### Results for crystals that contain lead: density, elastic constant C13 and elastic constant C44

This table summarises the density, elastic constant C13 and elastic constant C44 of 8 crystals that contain lead. Each value comes from a PET-MAD-S 1.6 calculation run in UPET 0.3.1.

```json
[
  {"crystal": "SnPb3Te2Se2", "structure": "R3m", "density (g/cm³)": 7.52, "C13 (GPa)": 32.5, "C44 (GPa)": 32.45},
  {"crystal": "MgPb2Se3", "structure": "P-3m1", "density (g/cm³)": 7.07, "C13 (GPa)": 40.0, "C44 (GPa)": 36.11},
  {"crystal": "CaPb3Se2S2", "structure": "P4/mmm", "density (g/cm³)": 6.69, "C13 (GPa)": 18.9, "C44 (GPa)": 18.13},
  {"crystal": "GeSn2Pb", "structure": "P-4m2", "density (g/cm³)": 6.38, "C13 (GPa)": 34.7, "C44 (GPa)": 23.97},
  {"crystal": "SiSn2Pb", "structure": "P-4m2", "density (g/cm³)": 6.03, "C13 (GPa)": 34.7, "C44 (GPa)": 25.84},
  {"crystal": "Rb2CdPbF6", "structure": "P4/mmm", "density (g/cm³)": 5.10, "C13 (GPa)": 22.2, "C44 (GPa)": 8.59},
  {"crystal": "CaAl4PbTe8", "structure": "P422", "density (g/cm³)": 5.06, "C13 (GPa)": 15.9, "C44 (GPa)": 14.76},
  {"crystal": "Na8Al3InPb4", "structure": "P-6m2", "density (g/cm³)": 4.45, "C13 (GPa)": 8.2, "C44 (GPa)": 9.80}
]
```

Of the crystals listed, SnPb3Te2Se2 has the highest density (7.52 g/cm³) and Na8Al3InPb4 the lowest (4.45 g/cm³). There is a broad tendency for a higher elastic constant C44 to go with a higher density. SiSn2Pb and CaPb3Se2S2 go against this tendency. SiSn2Pb has the higher elastic constant C44 (25.84 GPa against 18.13 GPa), yet its density is lower (6.03 g/cm³ against 6.69 g/cm³). The mean density is 7.09 g/cm³ among the 3 crystals that contain selenium and 5.40 g/cm³ among the rest.